### Sheets that contain tellurium: layer spacing, mean nearest-neighbour distance, energy above the bulk and density of states near the Fermi level

Here you find calculated layer spacing, mean nearest-neighbour distance, energy above the bulk and density of states near the Fermi level for 17 sheets that contain tellurium. The method is PBE+D3(BJ), and the program is the unnamed code.

| crystal | form | layer spacing (Å) | mean nearest-neighbour distance (Å) | energy above the bulk (J/m²) | DOS within 0.2 eV of the Fermi level (states/eV per atom) |
|---|---|---|---|---|---|
| Ni2TeSe | 3 layers | 5.4986 | 2.398 | 0.96 | 1.04 |
| Ti4TeSe3S4 | 3 layers | 5.9134 | 2.464 | 0.56 | 0.27 |
| ZrTiTe2N | 2 layers | 9.8279 | 2.475 | 0.60 | 0.41 |
| Cu2TeSe | 3 layers | 6.4680 | 2.482 | 0.62 | 0.42 |
| ReTeS | 2 layers | 6.7462 | 2.504 | 0.67 | 0.83 |
| TiPtTeSe3 | 2 layers | 6.0493 | 2.511 | 0.52 | 0.24 |
| NbCoTe2 | 2 layers | 7.1169 | 2.535 | 0.68 | 0.80 |
| TiGePTe2 | 2 layers | 9.9703 | 2.652 | 0.59 | 0.45 |
| TiVTe4 | 2 layers | 6.4480 | 2.710 | 0.66 | 0.57 |
| MoTe2 | 3 layers | 6.6624 | 2.731 | 0.61 | 0.32 |
| NbWTe4 | 4 layers | 6.7067 | 2.732 | 0.68 | 0.53 |
| WMoTe4 | 3 layers | 6.7816 | 2.741 | 0.59 | 0.25 |
| TaGaTe4 | 3 layers | 6.3657 | 2.746 | 0.54 | 0.48 |
| WTe2 | 3 layers | 6.8509 | 2.747 | 0.59 | 0.20 |
| TiTe2 | 5 layers | 6.4044 | 2.750 | 0.69 | 0.48 |
| ZrTi2SnTe8 | 2 layers | 6.4800 | 2.791 | 0.54 | 0.42 |
| In2Te3 | 2 layers | 9.3988 | 2.935 | 0.54 | 0.36 |

Ni2TeSe has the highest density of states near the Fermi level in the table, with 1.04 states/eV per atom. WTe2 has the lowest density of states near the Fermi level, with 0.20 states/eV per atom. Crystals with a higher energy above the bulk tend to have a higher density of states near the Fermi level as well. Take MoTe2 and TaGaTe4. The energy above the bulk of MoTe2 is higher (0.61 J/m² vs. 0.54 J/m²), but its density of states near the Fermi level is lower (0.32 states/eV per atom vs. 0.48 states/eV per atom). This goes against the trend. There is a further exception. WMoTe4 has a higher energy above the bulk than ZrTi2SnTe8, 0.59 J/m² against 0.54 J/m². Its density of states near the Fermi level, however, is lower. The values are 0.25 states/eV per atom for WMoTe4 and 0.42 states/eV per atom for ZrTi2SnTe8.